Calculations with PET-OMat-S in UPET 0.3.1 provided the volume per atom and density for the 7 crystals of space group P4/nmm in the following table. The mean atomic mass is not a result of the calculations but follows directly from the formula.

```
crystal  volume per atom (Å³)  mean atomic mass (u)  density (g/cm³)
KMnP                     25.8                  41.7            2.684
NaAlSi                   21.0                  26.0            2.058
CuBiTeO                  20.0                 104.0            8.651
Mn2Sb                    16.8                  77.2            7.610
LaOF                     16.3                  58.0            5.891
RuMoN                    11.6                  70.3           10.091
HfWO4                    10.8                  71.1           10.915
```

There is a tendency for the volume per atom to be smaller where the density is higher. For CuBiTeO and LaOF, the tendency is reversed. Although CuBiTeO has the higher density (8.651 g/cm³ against 5.891 g/cm³), its volume per atom of 20.0 Å³ is larger than that of LaOF, 16.3 Å³. With a mean atomic mass of 104.0 u, against 58.0 u for LaOF, CuBiTeO ends up denser even though each of its atoms occupies more volume. For volume per atom, the extremes are KMnP with 25.8 Å³ and HfWO4 with 10.8 Å³.